### Mean nearest-neighbour distance and elastic constant C13 of crystals of space group P-3m1

The table lists the mean nearest-neighbour distance and elastic constant C13 of 10 crystals of space group P-3m1. All values were calculated with MACE-MPA-0 in MACE.

```
crystal,mean nearest-neighbour distance (Å),C13 (GPa)
Zr3CN2,2.307,159.23
Sr3Ti2RuO9,2.137,112.62
Fe3Co2Ni,2.472,99.50
GaInCu2O4,1.926,87.24
Al3Co2,2.434,77.52
NiSn2,2.621,61.45
Y3Sb2S,2.968,48.13
HgPt2S3,2.447,35.08
BaSrCd4As4,2.873,30.23
NaAu3Se2,2.683,12.89
```

Crystals with a larger mean nearest-neighbour distance tend to have a lower elastic constant C13. One exception concerns Zr3CN2 and GaInCu2O4. Of the two, Zr3CN2 has the larger mean nearest-neighbour distance, at 2.307 Å compared with 1.926 Å. Its elastic constant C13 of 159.23 GPa is nevertheless higher than the 87.24 GPa found for GaInCu2O4. At 159.23 GPa, the elastic constant C13 of Zr3CN2 is the highest in the set. At 12.89 GPa, that of NaAu3Se2 is the lowest. A similar mean nearest-neighbour distance does not imply a similar elastic constant C13. Fe3Co2Ni and HgPt2S3 have mean nearest-neighbour distances of 2.472 Å and 2.447 Å but elastic constants C13 of 99.50 GPa and 35.08 GPa.